For 13 crystals that contain tin I computed the longitudinal speed of sound and minimum optical phonon frequency with PET-OMat-S in UPET 0.3.1, and the results are collected in the table below.

| crystal | structure | longitudinal speed of sound (km/s) | min. optical phonon at Γ (cm⁻¹) |
|---|---|---|---|
| Cu3Au4PdSn4 | C2/m | 3.3 | 20 |
| Si5Ge5Sn2 | P3m1 | 5.3 | 39 |
| Ge2SnPb2C | I-4m2 | 3.4 | 40 |
| Ni4Hg3Sn3 | P2/m | 3.6 | 45 |
| HfCuSn | P-62m | 4.1 | 46 |
| Ag2SnPbS4 | C2/m | 3.6 | 57 |
| Zn2Sn2As3P | C2 | 4.3 | 63 |
| Ni5AuSn6 | R-3 | 4.1 | 68 |
| Si6SnC | Cm | 7.0 | 77 |
| Hf2NiPtSn2 | R3m | 4.4 | 88 |
| Ge5SnN8 | I-4 | 6.9 | 107 |
| Na2CoSnO4 | C2/m | 5.9 | 147 |
| Fe2CoSn | F-43m | 5.1 | 177 |

Looking at the longitudinal speed of sound, the extremes are Si6SnC at 7.0 km/s and Cu3Au4PdSn4 at 3.3 km/s. There is a general tendency for the longitudinal speed of sound to be higher where the minimum optical phonon frequency is higher, with some exceptions. This does not hold for Ni5AuSn6 and Si5Ge5Sn2: the minimum optical phonon frequency of Ni5AuSn6 is higher (68 cm⁻¹ compared with 39 cm⁻¹), but its longitudinal speed of sound is lower, 4.1 km/s against 5.3 km/s.